### Computed band gap and density for a set of crystals that contain selenium

The following table gives calculated values for the band gap and density of 14 crystals that contain selenium. The calculations were carried out in VASP with r2SCAN+rVV10.

```
crystal       structure  band gap (eV)  density (g/cm³)
HgSnTeSe          P-6m2          0.000             6.77
ScSe          NiAs type          0.000             5.01
Pd3TeSe5           P3m1          0.000             7.54
TiNbTeSe3          P3m1          0.000             5.99
MgSnSe2           P-6m2          0.000             3.82
Ge5Se3S2           C2/m          0.000             5.27
Sn3Sb6Te7Se5         P1          0.353             6.17
GeBi3SbSe7         P3m1          0.502             6.92
Na2Cu2TeSe         P4mm          0.755             5.19
Ge8Se7S              Pm          1.057             5.17
Se2C               Pnma          2.161             3.28
CaSe          rock salt          2.461             3.81
Mg2TeSe           P-4m2          2.484             3.59
Cs2SeCl6          Fm-3m          2.710             3.49
```

Although MgSnSe2 and CaSe have almost equal density, 3.82 g/cm³ and 3.81 g/cm³, their values of band gap are clearly different, 0.000 eV and 2.461 eV. There is a general tendency for the band gap to be smaller where the density is higher. Not every crystal fits this picture. For GeBi3SbSe7 the density is 6.92 g/cm³, which is higher than the 5.01 g/cm³ of ScSe, but for ScSe the band gap is 0.000 eV, and that of GeBi3SbSe7, 0.502 eV, is larger. If we separate the 3 crystals that contain tin from the rest, we find an average band gap of 0.118 eV for this group and 1.103 eV for the remaining crystals.